**Films with (110) faces that contain gold: mean nearest-neighbour distance and maximum atomic spin moment**

Using PBE as implemented in VASP, the mean nearest-neighbour distance and maximum atomic spin moment were calculated for 10 films with (110) faces that contain gold. The results are shown below.

\begin{tabular}{lrrrr}
\hline
crystal & crystal structure & film & mean nearest-neighbour distance (Å) & max. spin moment of an atom (μB) \\
\hline
VAu4(110) & I4/m & 4.6 Å & 2.7469 & 2.073 \\
Ti2Cu5Au3(110) & – & 10 Å, Ti at the surface & 2.6655 & 0.302 \\
NiAu2Pd(110) & P4/mmm & 6.2 Å & 2.6637 & 0.683 \\
NiAu(110) & P4/mmm & 10.4 Å & 2.6311 & 0.512 \\
Ni2AuPt(110) & – & 8 Å, Au at the surface & 2.5840 & 0.688 \\
Zn2CoAu(110) & P4/mmm & 6.6 Å & 2.5642 & 1.083 \\
Ni2AuIr(110) & Pmmm & 4.3 Å & 2.5475 & 0.718 \\
Mn2NiAu(110) & P4/mmm & 4.2 Å & 2.5139 & 3.929 \\
Fe2CoAu(110) & Pmmm & 4.3 Å & 2.4347 & 2.843 \\
MnCo2Au(110) & Pmm2 & 4.3 Å & 2.4186 & 3.790 \\
\hline
\end{tabular}

If we order the crystals by mean nearest-neighbour distance, the maximum atomic spin moment mostly falls along the list. A case that runs against it is VAu4(110), whose mean nearest-neighbour distance of 2.7469 Å exceeds the 2.6311 Å of NiAu(110), while its maximum atomic spin moment of 2.073 μB is larger than the value for NiAu(110), 0.512 μB.

Of the crystals in the table, Mn2NiAu(110) has the largest maximum atomic spin moment, 3.929 μB, and Ti2Cu5Au3(110) the smallest, 0.302 μB. Splitting the table helps: the 3 crystals that contain cobalt average 2.572 μB in maximum atomic spin moment, while the others average 1.272 μB.